Crystals of space group P-3m1 that contain oxygen: density, net spin moment per atom and lattice parameter c

This page collects calculated density, net spin moment per atom and lattice parameter c for 6 crystals of space group P-3m1 that contain oxygen. The calculations used LDA as implemented in VASP.

| crystal | density (g/cm³) | net moment per atom (μB) | c (Å) |
|---|---|---|---|
| RbFeMo2O8 | 4.130 | 0.08 | 7.0648 |
| Mg2CuO3 | 4.915 | 0.17 | 7.1626 |
| Ba2LaFe3O9 | 7.144 | 0.63 | 6.6120 |
| Gd2SO2 | 7.735 | 2.80 | 6.5387 |
| Ba2LaRu3O9 | 7.840 | 0.09 | 6.7630 |
| Gd2O3 | 8.929 | 2.80 | 5.7510 |

Crystals with a larger lattice parameter c mostly have a smaller net spin moment per atom. The tendency does not hold for Mg2CuO3 and RbFeMo2O8. With a lattice parameter c of 7.1626 Å against 7.0648 Å, Mg2CuO3 still has a net spin moment per atom of 0.17 μB, which is larger than the 0.08 μB of RbFeMo2O8.